HSE06 calculations with VASP 6.6.1 were performed for 13 crystals that contain tin, and the resulting band gaps are given in the table. Prior to these calculations, all structures were relaxed with PBE+D3(BJ). Unlike the other quantities, the mean atomic mass is fixed by the chemical formula and requires no calculation.

| crystal | band gap (eV) | mean atomic mass (u) |
|---|---|---|
| Nb2SnS6 (P-3m1) | 0.000 | 55.21 |
| Sn3Se2S4 (P3m1) | 1.489 | 71.37 |
| GeSn3Te8 (P2/m) | 0.000 | 120.80 |
| SnTe2 (P6_3mc) | 0.000 | 124.64 |
| HfSnS4 (P-3m1) | 1.731 | 70.91 |
| TiSn3Se6S2 (P-3m1) | 0.693 | 78.50 |
| CdSnO2 (P4mm) | 1.140 | 65.78 |
| Sn4Se3S5 (Cm) | 1.570 | 72.67 |
| MgSnO2 (I4mm) | 2.901 | 43.75 |
| BaSnF4 (P4/nmm) | 4.556 | 55.34 |
| CdCu2SnSe4 (C2) | 0.000 | 84.26 |
| SnS2 (I-42d) | 2.636 | 60.94 |
| HfSnCl8 (P2) | 3.728 | 58.08 |

Crystals with a larger band gap tend to show a lower mean atomic mass. An exception is provided by Sn4Se3S5 and Nb2SnS6: Sn4Se3S5 has the larger band gap (1.570 eV against 0.000 eV), yet its mean atomic mass is higher (72.67 u against 55.21 u).